Calculated maximum atomic spin moment and volume per atom of crystals that contain zinc

We calculated the maximum atomic spin moment and volume per atom of 10 crystals that contain zinc with PBE, using Quantum ESPRESSO 7.5, and the results are given below. PBE tends to overestimate volumes slightly, so the densities it gives are usually a little low.

```
crystal,max. spin moment of an atom (μB),volume per atom (Å³)
ZnNi2O4 (spinel),0.78,10.1
ZnFe3C (Pm-3m),1.36,10.7
ZnCuF4 (I4/mcm),0.71,11.2
ZnCuO2 (Ima2),0.32,12.0
ZnCo (WC type),1.45,12.3
Mn2ZnAl (P4/mmm),2.65,13.3
ZnCrAlFe (P4mm),2.71,13.4
Zn2FeSi (Heusler),2.08,14.0
ZnCrInFe (P4mm),3.01,15.3
ZnCrTlFe (P4mm),3.07,16.1
```

Crystals with a larger volume per atom mostly had a larger maximum atomic spin moment as well. ZnCuO2 and ZnNi2O4 went against this. ZnCuO2 had the larger volume per atom, 12.0 Å³ against 10.1 Å³, but its maximum atomic spin moment, 0.32 μB, was smaller than the 0.78 μB of ZnNi2O4. The smallest maximum atomic spin moment in the table belonged to ZnCuO2 (0.32 μB), the largest to ZnCrTlFe (3.07 μB). Across the table, the 3 crystals that contain chromium had a mean maximum atomic spin moment of 2.93 μB, and the others one of 1.34 μB.